# Exercise on crystals with the zinc-blende structure that contain sulfur: lattice parameter a and band gap

For this exercise we calculated the lattice parameter a and band gap of 9 crystals with the zinc-blende structure that contain sulfur with PBE, using GPAW, and collected the results in the table.

```
crystal  a (Å)  band gap (eV)
FeS       4.97            0.0
CuS       5.23            0.0
ZnS       5.44            2.0
MgS       5.69            3.4
CdS       5.92            1.0
HgS       6.01            0.0
NaS       6.34            0.0
SnS       6.52            0.1
BaS       7.05            2.8
```

The band gap does not follow the lattice parameter a in any recognisable way in this set. In the series ZnS 2.0 eV, CdS 1.0 eV, HgS 0.0 eV, one element moves down its group of the periodic table, and the band gap falls at each step.